We report the density, minimum optical phonon frequency and maximum zone-centre phonon frequency without LO shift of 11 crystals that contain selenium. The values were obtained from vdW-DF-C09 calculations in SIESTA 5.4.2.

| crystal | structure | density (g/cm³) | min. optical phonon at Γ (cm⁻¹) | max. phonon at Γ, no LO shift (cm⁻¹) |
|---|---|---|---|---|
| TiSe2 | CdI2 type | 5.4 | 142.42 | 308.0 |
| GeSe2 | CdI2 type | 5.8 | 136.02 | 276.4 |
| CoSe | NiAs type | 7.8 | 100.05 | 231.6 |
| AlGaSe5 | I-4 | 4.8 | 83.95 | 368.4 |
| Ge3Te2Se | P3m1 | 5.9 | 67.61 | 198.3 |
| AlPSe4 | I-4 | 4.1 | 64.10 | 408.7 |
| CsKCdSe2 | P-4m2 | 4.2 | 53.36 | 151.1 |
| Cu2ZnSnSe4 | I-42m | 5.5 | 51.31 | 224.8 |
| WSe2 | P6_3/mmc | 9.3 | 29.01 | 300.4 |
| CdSe | wurtzite | 5.7 | 23.90 | 196.4 |
| Pb2Se3S | Fmm2 | 7.2 | -38.38 | 337.9 |

The highest density in the table belongs to WSe2, at 9.3 g/cm³, and the lowest density to AlPSe4, at 4.1 g/cm³. For these crystals, knowing the density says little about the minimum optical phonon frequency. TiSe2 and Cu2ZnSnSe4 match closely in density (5.4 g/cm³, 5.5 g/cm³) but not in minimum optical phonon frequency (142.42 cm⁻¹, 51.31 cm⁻¹).

Negative entries in the table denote imaginary phonon frequencies. An imaginary frequency shows that the structure is not stable in this form.